**Computed values of work function and surface energy for films with (11-20) faces**

For 12 films with (11-20) faces, the work function and surface energy were computed at the PBEsol level with Quantum ESPRESSO. The results are collected in the table.

```
crystal,crystal structure,film,work function (eV),surface energy (J/m²)
TaN(11-20),WC type,8.8 Å,4.5,3.480
ZrTi2CN2(11-20),P3m1,4.6 Å,3.5,3.201
RhRu(11-20),R-3m,5.3 Å,4.8,3.126
CoRu(11-20),R-3m,5.2 Å,4.6,2.999
V2AsC(11-20),P6_3/mmc,6.1 Å,4.5,2.558
Ni2Pt2SiGe(11-20),P3m1,7.8 Å,5.0,1.804
Si7C(11-20),R3m,9.1 Å,5.0,1.085
NiGe(11-20),R-3m,5.6 Å,4.6,1.055
LaY(11-20),WC type,9.0 Å,2.9,0.972
CoPtSeO(11-20),R3m,4.6 Å,5.0,0.870
LiSn2As2(11-20),R-3m,8.0 Å,4.1,0.625
BaSi2(11-20),P6/mmm,8.2 Å,3.2,0.513
```

The work function and the surface energy do not appear to be related in any clear way here.